# Table of minimum direct gap, ionisation energy and electron affinity for films with (100) faces that contain oxygen

This table holds the minimum direct gap, ionisation energy and electron affinity of 10 films with (100) faces that contain oxygen. The numbers come from WC calculations run in Quantum ESPRESSO. The structures used here come from an earlier relaxation with PBEsol, which is another method.

| crystal | crystal structure | film | minimum direct gap (eV) | ionisation energy (eV) | electron affinity (eV) |
|---|---|---|---|---|---|
| TiO2(100) | Pbcn | 11.3 Å | 2.5 | 7.8 | 5.260 |
| HfTiO4(100) | C2/m | 12.1 Å | 3.2 | 7.4 | 4.295 |
| ZrTiO4(100) | C2/m | 12.1 Å | 3.2 | 7.4 | 4.267 |
| KIO3(100) | P2_1/m | 8.3 Å | 3.6 | 6.3 | 2.761 |
| SrHfO3(100) | I4/mcm | 11.4 Å | 4.0 | 6.1 | 2.098 |
| Y3P3Se2O10(100) | – | 10 Å, Se at the surface | 1.9 | 4.6 | 2.689 |
| LaZnSbO(100) | – | 8 Å, Sb at the surface | 0.5 | 3.0 | 2.473 |
| La2Zn2SbAsO2(100) | – | 8 Å, As at the surface | 0.7 | 2.9 | 2.157 |
| La2Zn2BiSbO2(100) | – | 8 Å, Bi at the surface | 0.2 | 2.8 | 2.577 |
| La2Zn2SbPO2(100) | – | 8 Å, P at the surface | 0.6 | 2.8 | 2.190 |

The minimum direct gap spans from 0.2 eV for La2Zn2BiSbO2(100) to 4.0 eV for SrHfO3(100). Crystals with a higher ionisation energy tend to have a larger minimum direct gap as well.

Compare TiO2(100) (ionisation energy 7.8 eV, minimum direct gap 2.5 eV) with SrHfO3(100) (ionisation energy 6.1 eV, minimum direct gap 4.0 eV). TiO2(100) has the higher ionisation energy, yet the smaller minimum direct gap. 4 crystals in the table contain lanthanum. Their mean minimum direct gap is 0.5 eV. For the others, the mean is 3.1 eV.